**Calculated defect formation energy and gap between filled and empty levels for point defects in crystals that contain selenium**

Scope: 9 point defects in crystals that contain selenium. Quantities: defect formation energy and gap between filled and empty levels. All were calculated with PBEsol in GPAW 26.7.0.

```
crystal     crystal structure                                             defect  defect formation energy (eV)  gap between filled and empty levels (eV)
AlCuSe2                 I-42d                Al-on-Se antisite, cell of 32 atoms                           3.7                                     0.000
SnPb4Se5                 R-3m         Pb vacancy (site 2 of 2), cell of 29 atoms                           1.8                                     0.000
Bi4P2Te5Se               P3m1         Bi vacancy (site 1 of 4), cell of 35 atoms                           1.5                                     0.000
ZnSe              zinc blende                  Li interstitial, cell of 33 atoms                           0.6                                     0.000
Pb2SeS                   R-3m                        S vacancy, cell of 27 atoms                           2.1                                     0.405
Cd6Se5S                  P3m1   S-on-Se antisite (site 3 of 5), cell of 36 atoms                          -0.1                                     0.538
Cd4Se3S                 P-43m                 S-on-Se antisite, cell of 32 atoms                          -0.1                                     0.579
GaSe                        –  Se vacancy (site 2 of 3), sheet, cell of 35 atoms                           1.5                                     1.292
PtSe2                       –         Pt-on-Se antisite, sheet, cell of 36 atoms                           3.3                                     1.379
```

In this table the defect formation energy and the gap between filled and empty levels show no clear relation.